**On the maximum gap near the Fermi level and maximum atomic spin moment of sulfur-doped crystals**

In the table that follows, 6 sulfur-doped crystals are listed together with their maximum gap near the Fermi level and maximum atomic spin moment. These values were not measured but calculated, with LDA in SIESTA 5.4.2. The atomic positions and cells had been relaxed with PBE before the present calculations were made.

```
crystal   crystal structure                            defect  max. gap near the Fermi level (eV)  max. spin moment of an atom (μB)
Rb3BrCl2              P-6m2         S-doped, cell of 24 atoms                                 3.0                               0.9
CsK3Br4               Im-3m         S-doped, cell of 32 atoms                                 2.9                               0.8
Cs2PtCl6              Fm-3m         S-doped, cell of 36 atoms                                 0.9                               0.8
SrI2                   Pnma         S-doped, cell of 24 atoms                                 3.5                               0.8
Mg2ZnCl6                  –  S-doped, sheet, cell of 27 atoms                                 3.8                               0.7
Si3N4                  P31c         S-doped, cell of 28 atoms                                 2.4                               0.3
```

The largest maximum gap near the Fermi level in the table was that of S-doped Mg2ZnCl6, 3.8 eV, and the smallest was that of S-doped Cs2PtCl6, 0.9 eV. No clear relation between the maximum gap near the Fermi level and the maximum atomic spin moment appeared in this table.